### A table of volume per atom and band gap for crystals with the half-Heusler structure

Collected here are 11 crystals with the half-Heusler structure together with their volume per atom and band gap, as calculated in CP2K with PBE+D3(BJ). Only the mean atomic mass is not a calculated result. It is obtained from the formula.

\begin{tabular}{lrrr}
\hline
crystal & volume per atom (Å³) & mean atomic mass (u) & band gap (eV) \\
\hline
CaHF & 13.312 & 20 & 4.66 \\
SrHF & 16.456 & 36 & 4.58 \\
KNaO & 18.147 & 26 & 1.82 \\
LiAgTe & 22.970 & 81 & 0.80 \\
LiZnAs & 16.880 & 49 & 0.75 \\
LiAgS & 17.034 & 49 & 0.60 \\
LiMgSn & 21.586 & 50 & 0.00 \\
MgCuSn & 19.913 & 69 & 0.00 \\
LiHgP & 18.640 & 80 & 0.00 \\
LiAgO & 12.570 & 44 & 0.00 \\
MgAuSn & 22.466 & 113 & 0.00 \\
\hline
\end{tabular}

Of the crystals in the table, LiAgTe has the largest volume per atom, at 22.970 Å³, while LiAgO has the smallest, at 12.570 Å³. On the whole, the volume per atom is larger where the mean atomic mass is higher, although the rule is not strict. Not every pair fits, however. Compared with KNaO, LiZnAs has the higher mean atomic mass, 49 u against 26 u, and still its volume per atom of 16.880 Å³ is smaller than the 18.147 Å³ of KNaO. LiHgP and LiMgSn likewise break the trend: LiHgP has the higher mean atomic mass (80 u against 50 u), yet its volume per atom of 18.640 Å³ is smaller than the 21.586 Å³ found for LiMgSn. The mean volume per atom is 21.322 Å³ for the 3 crystals that contain magnesium and 17.001 Å³ for those that do not.